# Bulk modulus and maximum zone-centre phonon frequency without LO shift in a set of crystals that contain lithium

Calculations with PBE in VASP 6.6.1 provide the bulk modulus and maximum zone-centre phonon frequency without LO shift of 11 crystals that contain lithium, which are given in the table below.

```
crystal            bulk modulus (GPa)  max. phonon at Γ, no LO shift (cm⁻¹)
Li2NbAsO6 (R-3)                156.70                                820.21
Li2TaCo3O8 (R-3m)              136.49                                689.55
CaLi2MgP2O8 (P-3)               92.09                               1071.94
LiPdClO6 (P312)                 71.99                                688.27
LiTi2BiO6 (Pmm2)                65.33                                790.27
LiAgO (I4/mmm)                  64.83                                593.39
Li2PbAsN (P4/mmm)               60.33                                511.71
LiScCoH5 (P4/nmm)               48.90                               1799.48
Li2AlIn (Heusler)               37.26                                335.49
LiAgCl2 (P3m1)                  24.14                                321.37
NaLiTe (P4/nmm)                 23.66                                351.87
```

LiScCoH5 shows the highest maximum zone-centre phonon frequency without LO shift in the table (1799.48 cm⁻¹), while the lowest belongs to LiAgCl2 (321.37 cm⁻¹). On the whole, the crystals with the higher bulk modulus are also those with the higher maximum zone-centre phonon frequency without LO shift. Li2TaCo3O8 and LiScCoH5 form an exception: with bulk modulus values of 136.49 GPa and 48.90 GPa, the maximum zone-centre phonon frequency without LO shift of Li2TaCo3O8 (689.55 cm⁻¹) is lower than that of LiScCoH5 (1799.48 cm⁻¹).